### Defect formation energy, maximum shift of a host atom and outward shift of the neighbours across point defects in crystals that contain titanium

The table lists defect formation energy, maximum shift of a host atom and outward shift of the neighbours for 12 point defects in crystals that contain titanium. All values were calculated with MACE-MPA-0+D3(BJ) in MACE.

| crystal | crystal structure | defect | defect formation energy (eV) | max. shift of a host atom (Å) | mean outward shift of neighbours (Å) |
|---|---|---|---|---|---|
| HfTi3O8 | Cmmm | O vacancy (site 1 of 3), cell of 23 atoms | 4.7 | 0.37 | 0.32 |
| Ba3HfTi2O9 | Pmm2 | O vacancy (site 3 of 6), cell of 29 atoms | 5.4 | 0.29 | 0.29 |
| BaTiO3 | Amm2 | Ti vacancy, cell of 29 atoms | 13.8 | 0.32 | 0.19 |
| Zr2HfTiO8 | I-42m | Zr vacancy, cell of 23 atoms | 15.9 | 0.36 | 0.18 |
| Hf3TiS8 | P2/m | S vacancy (site 1 of 4), cell of 23 atoms | 3.3 | 0.17 | 0.13 |
| ZrHfTi2S8 | P2/m | S vacancy (next to 2 Hf and 1 Ti), cell of 23 atoms | 3.3 | 0.14 | 0.11 |
| ZrHfTi2O8 | P2 | Zr-on-Ti antisite (site 2 of 2), cell of 24 atoms | −1.1 | 0.17 | 0.10 |
| Ba3Ti2SnO9 | Cmm2 | Ba vacancy (site 2 of 2), cell of 29 atoms | 8.7 | 0.13 | 0.07 |
| Ba2TiSnO6 | Fm-3m | Sn-on-Ti antisite, cell of 40 atoms | 4.6 | 0.06 | 0.06 |
| Ti2Pt2SiGe | R3m | Ti-on-Pt antisite (next to 3 Ge, 1 Si and 4 Ti), cell of 24 atoms | 3.5 | 0.04 | 0.00 |
| SrTiO3 | cubic perovskite | Ti-on-Sr antisite, cell of 40 atoms | 4.8 | 0.03 | −0.03 |
| Mg2TiGeO6 | R3 | Ti-on-Mg antisite (site 1 of 2), cell of 40 atoms | −0.3 | 0.10 | −0.08 |

No crystal here exceeds the O vacancy in HfTi3O8 in maximum shift of a host atom, at 0.37 Å. None falls below the Ti-on-Sr antisite in SrTiO3, at 0.03 Å. The maximum shift of a host atom and the outward shift of the neighbours tend to rise together. Crystals with a larger maximum shift of a host atom mostly have a larger outward shift of the neighbours.

The trend fails for the Zr vacancy in Zr2HfTiO8 and the O vacancy in Ba3HfTi2O9. By maximum shift of a host atom, the Zr vacancy in Zr2HfTiO8 is ahead: 0.36 Å against 0.29 Å. By outward shift of the neighbours, the result is smaller for the Zr vacancy in Zr2HfTiO8: 0.18 Å against 0.29 Å. Of the crystals listed, 6 contain hafnium. On average, their maximum shift of a host atom is 0.25 Å. For the others it is 0.11 Å. The defects carry no charge. The energies assume atoms are exchanged with the pure elements.